### Computed density, lattice parameter b and mean nearest-neighbour distance of crystals of space group Immm that contain carbon

We look at 13 crystals of space group Immm that contain carbon in this table. The density, lattice parameter b and mean nearest-neighbour distance were calculated with PBEsol, using the unnamed code.

| crystal | density (g/cm³) | b (Å) | mean nearest-neighbour distance (Å) |
|---|---|---|---|
| Ca3MgC8 | 2.1 | 6.21 | 1.637 |
| LiC | 1.4 | 4.80 | 1.718 |
| Hf2Ta3C5 | 14.0 | 4.50 | 2.232 |
| ZrTa6C7 | 13.4 | 4.47 | 2.221 |
| Sc3RuC4 | 5.2 | 4.46 | 1.871 |
| HfTa6C7 | 14.4 | 4.46 | 2.222 |
| Mg3RuC4 | 4.2 | 4.45 | 1.809 |
| Ta6NbC7 | 13.7 | 4.45 | 2.215 |
| HfTi2C3 | 8.0 | 4.42 | 2.173 |
| Ta2WC3 | 15.1 | 4.41 | 2.196 |
| Ta2VC3 | 12.0 | 4.36 | 2.154 |
| Ti2TaC3 | 8.4 | 4.35 | 2.160 |
| V3CN2 | 6.2 | 4.07 | 2.020 |

The mean nearest-neighbour distance spans a range from 1.637 Å for Ca3MgC8 to 2.232 Å for Hf2Ta3C5. In most cases a larger mean nearest-neighbour distance goes with a higher density. Compare Hf2Ta3C5 with Ta2WC3. The mean nearest-neighbour distance is 2.232 Å for Hf2Ta3C5 and 2.196 Å for Ta2WC3. By the tendency, you would expect the opposite of what we find: the density of Hf2Ta3C5 is lower, 14.0 g/cm³ against 15.1 g/cm³. HfTi2C3 against Ta2VC3 breaks the tendency too. The mean nearest-neighbour distance is 2.173 Å for HfTi2C3 and 2.154 Å for Ta2VC3, so HfTi2C3 has the larger mean nearest-neighbour distance. Even so, HfTi2C3 has the lower density, with 8.0 g/cm³ against 12.0 g/cm³. Compare HfTi2C3 with Ta2WC3. The mean nearest-neighbour distance is almost equal (2.173 Å and 2.196 Å). The density is not: 8.0 g/cm³ for HfTi2C3, 15.1 g/cm³ for Ta2WC3.